Here 12 crystals of three elements appear with their volume per atom, formation energy and Young's modulus, each computed with MACE-MPA-0 using MACE 0.3.16.

```
crystal,structure,volume per atom (Å³),formation energy (eV/atom),Young's modulus (GPa)
Si3Sn9O16,C222,14.907,-1.855,65
Sc2Si2O7,C2/m,11.869,-3.335,186
FeNi2Pt,Pmmm,12.558,-0.100,209
Pt3Ir5Si4,P3m1,14.996,-0.454,169
Cs4TeSe5,Cm,41.858,-0.860,14
PdPt5Ge3,Amm2,15.725,-0.398,92
TaNbC2,Imma,11.316,-0.593,504
Mg5ZnO6,Cmmm,9.733,-2.604,254
NiPt6Si,P4/mmm,14.668,-0.191,173
W2Mo3N5,P-6m2,9.901,-0.347,530
CoRu2W,P-6m2,13.768,0.124,289
Zr3Ta5N8,Amm2,11.196,-1.303,391
```

- Crystals with a higher Young's modulus mostly have a smaller volume per atom.
- TaNbC2 and Mg5ZnO6 go against this tendency: TaNbC2 has the higher Young's modulus (504 GPa against 254 GPa), yet its volume per atom is larger (11.316 Å³ against 9.733 Å³).
- CoRu2W and Sc2Si2O7 form one more exception. CoRu2W has the higher Young's modulus, 289 GPa against 186 GPa, but the volume per atom of CoRu2W, at 13.768 Å³, is larger than the 11.869 Å³ we find for Sc2Si2O7.